Calculated here with PBE in Quantum ESPRESSO 7.5: minimum optical phonon frequency and elastic constant C13 of 15 crystals that contain scandium, one row per crystal.

| crystal | min. optical phonon at Γ (cm⁻¹) | C13 (GPa) |
|---|---|---|
| ScInN2 (P4/mmm) | 145 | 119.49 |
| ScAlN2 (P4/mmm) | 152 | 130.01 |
| YScAlN3 (P3m1) | 140 | 86.70 |
| RbMgScN2 (P-4m2) | 42 | 9.68 |
| ScAlIn2N4 (P3m1) | 71 | 95.64 |
| ScGaO3 (R32) | 158 | 117.51 |
| NaScF4 (R-3m) | 113 | 33.06 |
| ScAl5N6 (R3) | 183 | 111.93 |
| ScInN2 (R3m) | 108 | 77.24 |
| ScIn2N3 (P-3m1) | 102 | 85.64 |
| Sc2SeO2 (I4/mmm) | −29 | 38.22 |
| Sc2AlN3 (I-4m2) | 177 | 131.85 |
| ScAgF4 (R-3m) | 73 | 49.11 |
| ScAl2InN4 (I-4) | 184 | 132.90 |
| KScPBr (R3m) | 70 | 17.59 |

There is a general tendency for a higher minimum optical phonon frequency to come with a higher elastic constant C13. Compared with ScAlIn2N4, NaScF4 has a higher minimum optical phonon frequency, 113 cm⁻¹ against 71 cm⁻¹, and nevertheless a lower elastic constant C13, 33.06 GPa against 95.64 GPa. A further pair goes against the trend as well. Compared with ScAlN2, ScAl5N6 has the higher minimum optical phonon frequency, 183 cm⁻¹ against 152 cm⁻¹, but its elastic constant C13, at 111.93 GPa, is lower than the 130.01 GPa of ScAlN2. The highest elastic constant C13 in the table belongs to ScAl2InN4 (132.90 GPa), the lowest elastic constant C13 to RbMgScN2 (9.68 GPa). In this table, a minus sign on a phonon frequency means that the frequency is imaginary, and with such a mode the structure cannot be stable in its present form.